We ran PBE calculations in the unnamed code for 12 crystals of space group Pm-3m. The table shows the resulting elastic constant C44, Young's modulus and density.

| crystal | C44 (GPa) | Young's modulus (GPa) | density (g/cm³) |
|---|---|---|---|
| SrSn3Te4 | 12.98 | 56.34 | 5.771 |
| ZnSn3Te4 | 14.63 | 62.15 | 6.284 |
| CaNi3C | 14.94 | 77.30 | 6.122 |
| LiNi3C | 29.54 | 142.16 | 6.119 |
| Eu3CoO4 | 45.31 | 143.05 | 8.110 |
| SrEu3O4 | 56.02 | 151.34 | 7.617 |
| Sc3InN | 84.05 | 195.61 | 4.904 |
| CaB6 | 40.76 | 212.93 | 2.442 |
| GdB6 | 49.83 | 240.57 | 5.300 |
| Co3HgC | 83.99 | 242.88 | 11.341 |
| Cr3InN4 | 123.96 | 304.77 | 6.612 |
| Sc3InN4 | 146.54 | 316.91 | 5.332 |

Of all entries, Co3HgC has the highest density, 11.341 g/cm³. CaB6 has the lowest one, 2.442 g/cm³. The table shows no clear link between Young's modulus and density. GdB6 and Co3HgC have nearly the same Young's modulus, 240.57 GPa and 242.88 GPa. Their density differs clearly: 5.300 g/cm³ against 11.341 g/cm³. The 3 crystals that contain carbon have a mean density of 7.861 g/cm³. The others average 5.819 g/cm³.